Calculated volume per atom, Debye temperature and formation energy for crystals that contain germanium

Calculations with PET-OMat-S in UPET were carried out for 10 crystals that contain germanium. The table lists the resulting volume per atom, Debye temperature and formation energy. The mean atomic mass was not a result of the calculations. It followed from the chemical formula.

<table>
<tr><th>crystal</th><th>structure</th><th>volume per atom (Å³)</th><th>elastic Debye temperature (K)</th><th>mean atomic mass (u)</th><th>formation energy (eV/atom)</th></tr>
<tr><td>Co4GeSn</td><td>Pmc2_1</td><td>12.713</td><td>374</td><td>71.18</td><td>0.00</td></tr>
<tr><td>Ge5SnTe4Se2</td><td>Cm</td><td>27.765</td><td>192</td><td>95.85</td><td>−0.17</td></tr>
<tr><td>RuGe</td><td>CsCl type</td><td>13.984</td><td>353</td><td>86.85</td><td>−0.21</td></tr>
<tr><td>Al3Co4SiGe4</td><td>I-42m</td><td>14.752</td><td>366</td><td>52.94</td><td>−0.26</td></tr>
<tr><td>V12Si2GeSn</td><td>Fm-3</td><td>13.729</td><td>403</td><td>53.68</td><td>−0.32</td></tr>
<tr><td>CoPdGe2</td><td>Pmc2_1</td><td>14.820</td><td>339</td><td>77.65</td><td>−0.33</td></tr>
<tr><td>BaCuGe3</td><td>I4mm</td><td>21.838</td><td>250</td><td>83.75</td><td>−0.35</td></tr>
<tr><td>NiPdGe2</td><td>P2_1/m</td><td>15.185</td><td>310</td><td>77.59</td><td>−0.35</td></tr>
<tr><td>SiGeS4</td><td>I-4</td><td>24.457</td><td>283</td><td>38.16</td><td>−0.49</td></tr>
<tr><td>HfSi4GeN8</td><td>I-4</td><td>10.963</td><td>622</td><td>33.97</td><td>−0.91</td></tr>
</table>

In most cases, the crystals with the higher Debye temperature showed the smaller volume per atom. Al3Co4SiGe4 and RuGe went against this trend. Al3Co4SiGe4 had the higher Debye temperature of the two (366 K against 353 K), yet its volume per atom was larger: 14.752 Å³ against 13.984 Å³.